Here we look at 19 point defects in crystals that contain tungsten. For each one the table gives density of states near the Fermi level, distance to the site's neighbours and change in volume per atom, calculated with LDA using GPAW.

| crystal | crystal structure | defect | DOS within 0.4 eV of the Fermi level (states/eV per atom) | mean distance to neighbours (Å) | change in volume (%) |
|---|---|---|---|---|---|
| WMoB4 | R3m | 6.25% C | 0.3 | 1.68 | -0.689 |
| W2Si3C5 | P3m1 | 20% N | 0.4 | 2.01 | -2.066 |
| TaWN2 | P3m1 | 25% Mo | 0.6 | 2.04 | 0.208 |
| VCrWN3 | P3m1 | 16.7% C | 0.5 | 2.08 | 0.323 |
| HfWN2 | P-6m2 | 25% O | 0.4 | 2.30 | 1.343 |
| WMoC2 | P-3m1 | 25% In | 0.3 | 2.30 | 3.223 |
| WN | WC type | 25% Sb | 0.4 | 2.34 | 10.310 |
| NbWS4 | P-6m2 | 25% Ta | 0.3 | 2.42 | 0.106 |
| TaWMo3P5 | P3m1 | 20% Se | 0.5 | 2.57 | 2.545 |
| W3MoTe4Se4 | Pm | 25% Br | 0.3 | 2.57 | -2.102 |
| WSi2 | I4/mmm | 20% Ti | 0.3 | 2.59 | 0.457 |
| W3MoSi8 | P2/m | 12.5% As | 0.2 | 2.64 | 1.949 |
| W | bcc | 6.25% Mo | 0.5 | 2.71 | -0.163 |
| W2Si3Ge | I4_1md | Sn-doped, cell of 24 atoms | 0.2 | 2.71 | 2.620 |
| TiW | Cmmm | 25% Hf | 1.2 | 2.73 | 3.526 |
| WMo | CsCl type | 25% Pb | 0.9 | 2.75 | 5.085 |
| TaWS4 | P-3m1 | 12.5% As | 0.3 | 2.76 | 0.174 |
| Al10WMo | P312 | Pb-doped, cell of 36 atoms | 0.2 | 2.85 | 2.016 |
| TiAlWC | P-3m1 | 25% Zn | 0.4 | 2.87 | -0.265 |

TiAlWC with 25% Zn has the largest distance to the site's neighbours in the table, 2.87 Å. At the other end, WMoB4 with 6.25% C has the smallest distance to the site's neighbours, 1.68 Å. The distance to the site's neighbours and the change in volume per atom show no clear relation in this table. For the distance to the site's neighbours, a mean of 2.19 Å holds for the 4 crystals that contain nitrogen, and a mean of 2.54 Å for the others. W with 6.25% Mo has a distance to the site's neighbours of 2.71 Å and WMo with 25% Pb one of 2.75 Å, so the two are nearly equal in this respect. Their change in volume per atom tells a different story: -0.163 % for W with 6.25% Mo, 5.085 % for WMo with 25% Pb.